We calculated the ionisation energy, minimum direct gap and electron affinity of 9 films that contain aluminium with MS2, using VASP, and the results are listed below. All structures used here were first relaxed with PBEsol.

| crystal | crystal structure | film | ionisation energy (eV) | minimum direct gap (eV) | electron affinity (eV) |
|---|---|---|---|---|---|
| MgAlGaO4(11-20) | R3m | 7.9 Å | 5.9 | 2.75 | 3.1 |
| AlBN2(11-20) | P3m1 | 4.3 Å | 5.0 | 2.20 | 2.8 |
| Al3In2As5(100) | Imm2 | 4.1 Å | 5.6 | 1.99 | 3.6 |
| Al2GaP2N(11-20) | P3m1 | 7.3 Å | 5.9 | 1.75 | 4.1 |
| AlAs(110) | zinc blende | 18.1 Å | 5.6 | 1.73 | 4.4 |
| Al2SbAs(11-20) | P3m1 | 10.4 Å | 5.2 | 1.50 | 4.0 |
| AlGaPN(11-20) | P3m1 | 8.6 Å | 5.1 | 1.43 | 3.7 |
| InAlSb2(11-20) | R3m | 11.2 Å | 4.9 | 0.97 | 4.2 |
| Sc3AlInN5(110) | I4mm | 4.5 Å | 3.8 | 0.89 | 2.9 |

Crystals with a larger minimum direct gap tend to have a higher ionisation energy as well, though not in every case. Compare AlBN2(11-20) with AlAs(110): AlBN2(11-20) has a larger minimum direct gap (2.20 eV versus 1.73 eV), and still its ionisation energy of 5.0 eV is lower than the 5.6 eV of AlAs(110). MgAlGaO4(11-20) comes out on top in minimum direct gap, at 2.75 eV, while Sc3AlInN5(110) sits at the bottom with 0.89 eV. Crystals that contain indium (3 of them) have a mean minimum direct gap of 1.28 eV, whereas the other crystals average 1.89 eV.